Calculated maximum shift of a host atom and defect formation energy of nitrogen interstitials

Here we give the maximum shift of a host atom and defect formation energy of 12 nitrogen interstitials. The values come from MACE-MPA-0 calculations in MACE 0.3.16.

| crystal | crystal structure | defect | max. shift of a host atom (Å) | defect formation energy (eV) |
|---|---|---|---|---|
| In3Cu8Sn | R3m | N interstitial, cell of 37 atoms | 0.39 | 1.68 |
| TaC | I4/mmm | N interstitial, −2% biaxial strain in the (001) plane, cell of 33 atoms | 0.31 | 3.30 |
| Al7Ni | C2/m | N interstitial, cell of 33 atoms | 0.14 | -1.04 |
| MgSiN2 | I-42d | N interstitial, cell of 33 atoms | 0.60 | 3.64 |
| La2AuPt3Si4 | Amm2 | N interstitial, cell of 31 atoms | 0.20 | 0.23 |
| NbN | NiAs type | N interstitial, cell of 37 atoms | 0.65 | 3.27 |
| Al | fcc | N interstitial, cell of 37 atoms | 0.13 | -1.14 |
| GaAlN2 | C222 | N interstitial, −1.5% biaxial strain in the (110) plane, cell of 33 atoms | 0.66 | 4.06 |
| TiTaAl6 | P4/mmm | N interstitial, cell of 33 atoms | 0.11 | -1.22 |
| Sc2MnPt9 | P4/mmm | N interstitial, cell of 25 atoms | 0.10 | 2.07 |
| ZrHfCN | R3m | N interstitial, cell of 29 atoms | 0.23 | 2.13 |
| Co3W | P6_3/mmc | N interstitial, cell of 25 atoms | 0.17 | 0.75 |

- The defect formation energy is highest for the N interstitial in GaAlN2 (4.06 eV) and lowest for the N interstitial in TiTaAl6 (-1.22 eV).
- As a rule, the maximum shift of a host atom is larger where the defect formation energy is higher. The rule does not always hold.
- The N interstitial in Al7Ni and the N interstitial in Sc2MnPt9 are a counterexample. With 2.07 eV against -1.04 eV, the N interstitial in Sc2MnPt9 has the higher defect formation energy. But its maximum shift of a host atom is smaller: 0.10 Å, against 0.14 Å for the N interstitial in Al7Ni.
- The N interstitial in TaC and the N interstitial in NbN are close in defect formation energy, with 3.30 eV and 3.27 eV. In maximum shift of a host atom they are far apart, at 0.31 Å and 0.65 Å.
- The mean defect formation energy is 3.27 eV for the 4 crystals that contain nitrogen, and 0.58 eV for the rest.

These are neutral defects. The energies are given for atoms exchanged with the pure elements.